### Crystals of space group R3m: elastic constant C12 and transverse speed of sound

The table below gives the elastic constant C12 and transverse speed of sound of 16 crystals of space group R3m, as calculated with MACE-MPA-0 in MACE 0.3.16.

\begin{tabular}{lrr}
\hline
crystal & C12 (GPa) & transverse speed of sound (km/s) \\
\hline
CaMgPt3O8 & 109.78 & 2.241 \\
Mg2Zn3Se5 & 40.72 & 2.250 \\
HfWSiC & 104.27 & 2.284 \\
Y2ScGaN4 & 122.31 & 3.767 \\
In4SbP2N & 43.56 & 1.906 \\
InBSb2 & 18.83 & 1.567 \\
YTlSeS & 18.60 & 1.915 \\
Ge9Sn & 44.60 & 2.592 \\
Si9Ge5 & 50.42 & 3.660 \\
NiCu2Pt & 136.84 & 2.387 \\
Ga3In2Sb5 & 29.63 & 1.995 \\
Al2CuAg & 74.68 & 2.242 \\
Al2Ga3Sb3As2 & 35.34 & 2.356 \\
TiCoSi2Ge2 & 85.44 & 3.211 \\
VGaC2 & 126.14 & 3.467 \\
Ti7TaC4 & 116.25 & 3.193 \\
\hline
\end{tabular}

- The elastic constant C12 generally increases with the transverse speed of sound. Where the transverse speed of sound is higher, the elastic constant C12 is for the most part higher too.
- An exception is found in Ge9Sn and CaMgPt3O8. The transverse speed of sound of Ge9Sn is higher (2.592 km/s against 2.241 km/s), but its elastic constant C12, at 44.60 GPa, is lower than that of CaMgPt3O8, at 109.78 GPa.
- The elastic constant C12 ranges from 18.60 GPa for YTlSeS to 136.84 GPa for NiCu2Pt.
- Although the transverse speed of sound of CaMgPt3O8 (2.241 km/s) is close to that of Mg2Zn3Se5 (2.250 km/s), their elastic constants C12 differ markedly: 109.78 GPa against 40.72 GPa.
- The 4 crystals that contain antimony have a mean elastic constant C12 of 31.84 GPa, while the remaining crystals have a mean of 85.84 GPa.